Computed mean nearest-neighbour distance and net spin moment per atom for crystals that contain neodymium

The table below lists the mean nearest-neighbour distance and net spin moment per atom of 13 crystals that contain neodymium, as calculated with PBEsol in VASP.

| crystal | structure | mean nearest-neighbour distance (Å) | net moment per atom (μB) |
|---|---|---|---|
| Nd2V2O7 | Fd-3m | 2.003 | 0.7 |
| NdV2PbO5 | P4/mmm | 2.080 | 0.5 |
| NdTlTe2 | R-3m | 3.197 | 0.8 |
| NdAlO3 | cubic perovskite | 2.014 | 0.6 |
| NaNdTa2O6 | Fm-3m | 2.156 | 0.4 |
| NdGa3 | Cu3Au type | 3.012 | 0.0 |
| NdB6 | Pm-3m | 1.835 | 0.5 |
| Li2LaNdO4 | I-4m2 | 2.308 | 0.4 |
| NdRh3B | Pm-3m | 2.265 | 0.5 |
| NdBC | I4mm | 1.761 | 1.0 |
| NdPO4 | P6_222 | 1.686 | 0.5 |
| NdFeNi4 | P-6m2 | 2.476 | 1.1 |
| NdBrO | P4/nmm | 2.594 | 1.0 |

The largest net spin moment per atom in the table belongs to NdFeNi4 (1.1 μB), the smallest to NdGa3 (0.0 μB). A comparison of mean nearest-neighbour distance and net spin moment per atom across the table reveals no clear trend.

These calculations leave open whether all of the crystals can actually be made, and some of them have so far existed only on paper.